Table lists 10 crystals that contain calcium with static permittivity, minimum direct gap, refractive index and density, calculated with PBEsol in the unnamed plane-wave code.

| crystal | structure | static relative permittivity | minimum direct gap (eV) | long-wavelength refractive index | density (g/cm³) |
|---|---|---|---|---|---|
| CaZrF6 | Fm-3m | 6 | 7.01 | 1.4 | 2.643 |
| CaF2 | Pnnm | 7 | 6.84 | 1.5 | 2.756 |
| CaF2 | Pmc2_1 | 9 | 6.73 | 1.5 | 3.098 |
| Ca4ClF7 | Pm | 9 | 5.89 | 1.6 | 2.993 |
| CaCl2 | Pnnm | 7 | 5.36 | 1.7 | 2.247 |
| CaI2 | Pnnm | 8 | 3.34 | 2.0 | 4.090 |
| Ca2MgSe3 | Cc | 7 | 2.93 | 2.1 | 3.012 |
| Ca2AuBrO2 | R-3m | 9 | 2.77 | 2.1 | 5.560 |
| CaTiO3 | R-3 | 19 | 3.73 | 2.2 | 3.784 |
| CaLa2Se4 | I-42d | 20 | 1.72 | 3.0 | 5.954 |

Where the static permittivity is higher, the density is mostly higher too. Exception: CaF2 (Pmc2_1) has the higher static permittivity (9 vs 8 for CaI2), but its density is lower (3.098 g/cm³ vs 4.090 g/cm³). The highest density belongs to CaLa2Se4 (5.954 g/cm³) and the lowest to CaCl2 (2.247 g/cm³).